Computed band gap, effective electron mass and effective hole mass of crystals that contain gallium

The band gap, effective electron mass and effective hole mass of 10 crystals that contain gallium, calculated at the PBE+D3(BJ) level with CP2K, are listed in the table. Structural relaxation was performed separately, using PBEsol, before the properties were computed. The mean atomic mass is not a calculated result but follows directly from the chemical formula.

| crystal | structure | mean atomic mass (u) | band gap (eV) | electron mass (mₑ) | hole mass (mₑ) |
|---|---|---|---|---|---|
| GaBSO2 | Ima2 | 28.92 | 1.60 | 0.366 | 3.256 |
| Mg2Al3GaO8 | Cm | 23.38 | 3.41 | 0.330 | 1.190 |
| GaBP2 | P-4m2 | 35.62 | 0.37 | 0.251 | 0.242 |
| Al2Ga2Bi2S9 | Pbam | 59.99 | 1.24 | 0.207 | 1.954 |
| Al2GaSb2As | Imm2 | 73.69 | 0.57 | 0.153 | 0.131 |
| Al4Ga2As5P | P3m1 | 54.41 | 1.06 | 0.100 | 0.217 |
| AlGaIn4P6 | Cm | 61.82 | 1.03 | 0.093 | 0.182 |
| Ga3In3As2P4 | Cm | 68.95 | 0.37 | 0.047 | 0.107 |
| Al2Ga3InAs6 | P31m | 68.96 | 0.46 | 0.046 | 0.118 |
| Al2GaIn2Sb5 | Cm | 96.21 | 0.41 | 0.030 | 0.071 |

The effective hole masses range from 0.071 mₑ for Al2GaIn2Sb5 to 3.256 mₑ for GaBSO2. A larger effective electron mass is generally accompanied by a larger effective hole mass, although the trend is not strict. This tendency is not followed by Mg2Al3GaO8 and Al2Ga2Bi2S9. Although the effective electron mass of Mg2Al3GaO8 is larger (0.330 mₑ against 0.207 mₑ), its effective hole mass of 1.190 mₑ is smaller than the 1.954 mₑ of Al2Ga2Bi2S9. Calculated with PBE+D3(BJ), band gaps typically fall below the measured values.